This table summarises the volume per atom, density and formation energy of 14 crystals of space group Pm. Each value comes from an AM05 calculation run in SIESTA 5.4.2.

```
crystal       volume per atom (Å³)  density (g/cm³)  formation energy (eV/atom)
CsRbP2H4O8                   14.04            3.048                     -1.8937
Cs2GeSnCl6                   34.11            3.261                     -1.5821
MgZn5Cd2O8                   12.81            5.706                     -1.5468
Zn3CdO4                      12.94            5.976                     -1.2999
Tl2GeSnCl6                   29.36            4.596                     -1.0920
Ta2W3C2N3                    10.38           15.674                     -0.7826
V2W3C2N3                      9.53           12.534                     -0.7807
Nb2W3C2N3                    10.39           12.839                     -0.7789
Pd3RuSi2Ge2                  14.80            8.720                     -0.5369
Ta2NbV2CrC4                  11.13            9.795                     -0.4863
Zn4Te2SeS                    25.05            5.201                     -0.4312
NaScBi2Sb2                   26.97            7.485                     -0.3459
AlGa2InSbP3                  23.96            4.296                     -0.2428
Al5Ga3Sb4As4                 26.39            4.447                     -0.2108
```

In terms of density, the extremes are Ta2W3C2N3 (15.674 g/cm³) and CsRbP2H4O8 (3.048 g/cm³). As a rule, though not in every case, the density is lower where the volume per atom is larger. NaScBi2Sb2 and CsRbP2H4O8 go against this tendency. NaScBi2Sb2 has the larger volume per atom (26.97 Å³ against 14.04 Å³), yet its density is higher (7.485 g/cm³ against 3.048 g/cm³). Since the atoms of NaScBi2Sb2 are heavier on average (122 u against 26 u for CsRbP2H4O8), NaScBi2Sb2 ends up denser than CsRbP2H4O8, even with the larger volume per atom. Pd3RuSi2Ge2 and MgZn5Cd2O8 provide a further counter-example. The volume per atom is larger for Pd3RuSi2Ge2 than for MgZn5Cd2O8, at 14.80 Å³ and 12.81 Å³ respectively, whereas the density of Pd3RuSi2Ge2 (8.720 g/cm³) is higher than that of MgZn5Cd2O8 (5.706 g/cm³). The larger volume per atom of Pd3RuSi2Ge2 is outweighed by its heavier atoms: the mean atomic mass is 78 u for Pd3RuSi2Ge2 and 44 u for MgZn5Cd2O8. This is why Pd3RuSi2Ge2 is denser than MgZn5Cd2O8. In the series V2W3C2N3 12.534 g/cm³, Nb2W3C2N3 12.839 g/cm³, Ta2W3C2N3 15.674 g/cm³, where only one element changes down a group, the density rises at every step. The mean density is 13.682 g/cm³ among the 3 crystals that contain nitrogen and 5.685 g/cm³ among the rest. Calculations of this kind do not show whether all of these crystals can be made, and some of them exist only on paper.